# Results for aluminium vacancies in crystals that contain aluminium: defect formation energy, maximum shift of a host atom and density of states near the Fermi level

The defect formation energy, maximum shift of a host atom and density of states near the Fermi level in the following table are calculated values. They were obtained with r2SCAN in the unnamed code for 18 aluminium vacancies in crystals that contain aluminium.

| crystal | crystal structure | defect | defect formation energy (eV) | max. shift of a host atom (Å) | DOS within 0.4 eV of the Fermi level (states/eV per atom) |
|---|---|---|---|---|---|
| Al2Mo | P4/mmm | Al vacancy, +0.75% biaxial strain in the (001) plane, cell of 47 atoms | 3.46 | 0.03 | 0.5 |
| Ti5AlSb2 | I4/mcm | Al vacancy, cell of 31 atoms | 3.41 | 0.04 | 1.0 |
| AlRh | CsCl type | Al vacancy, cell of 31 atoms | 0.08 | 0.06 | 0.2 |
| La3AlO | Pm-3m | Al vacancy, cell of 39 atoms | 2.90 | 0.06 | 0.7 |
| Zr5Al2C3 | R-3m | Al vacancy, cell of 29 atoms | 2.69 | 0.06 | 0.4 |
| Nb3AlC2 | P6_3/mmc | Al vacancy, cell of 47 atoms | 3.25 | 0.08 | 0.3 |
| Al5Co4Pt | P4/mmm | Al vacancy (site 1 of 3), cell of 39 atoms | 3.75 | 0.08 | 0.4 |
| Zr2Al3Au | R-3m | Al vacancy, cell of 47 atoms | 2.82 | 0.09 | 0.7 |
| TiAl2Ag | P4/mmm | Al vacancy, cell of 31 atoms | 1.75 | 0.11 | 0.5 |
| Al10WMo | P312 | Al vacancy (site 2 of 5), cell of 35 atoms | 2.12 | 0.13 | 0.3 |
| NbAl6W | P4/mmm | Al vacancy (next to 8 Al, 2 Nb and 2 W), cell of 31 atoms | 1.15 | 0.13 | 0.2 |
| ThAl2 | P6/mmm | Al vacancy, cell of 35 atoms | 2.02 | 0.15 | 0.4 |
| TiAl6Mo | C2/m | Al vacancy (next to 8 Al, 1 Mo and 3 Ti), cell of 23 atoms | 2.44 | 0.16 | 0.4 |
| AlP | NiAs type | Al vacancy, cell of 71 atoms | 1.83 | 0.25 | 0.2 |
| AlB2AsP2 | Cm | Al vacancy, +3% biaxial strain in the (10-10) plane, cell of 23 atoms | -0.17 | 0.32 | 0.1 |
| Ti3Al5Co4 | Pm | Al vacancy (site 2 of 5), cell of 23 atoms | 1.93 | 0.53 | 0.6 |
| Al3GaIn2As6 | C2/m | Al vacancy (site 2 of 2), cell of 35 atoms | 0.93 | 0.78 | 0.2 |
| Al3Ni | Cmmm | Al vacancy (next to 8 Al and 4 Ni), cell of 47 atoms | 0.71 | 1.54 | 0.4 |

Of all crystals in the table, the Al vacancy in Al5Co4Pt has the highest defect formation energy (3.75 eV), and the Al vacancy in AlB2AsP2 has the lowest defect formation energy (-0.17 eV). On the whole, the maximum shift of a host atom falls as the defect formation energy rises: where the defect formation energy is higher, the maximum shift of a host atom is mostly smaller. The Al vacancy in TiAl6Mo and the Al vacancy in AlRh go against this tendency. The defect formation energy is 2.44 eV for the Al vacancy in TiAl6Mo and 0.08 eV for the Al vacancy in AlRh, so it is higher for the Al vacancy in TiAl6Mo, but the maximum shift of a host atom of the Al vacancy in TiAl6Mo is larger: 0.16 Å compared with 0.06 Å. In these calculations the defects are neutral, and the energies assume that atoms are exchanged with the pure elements.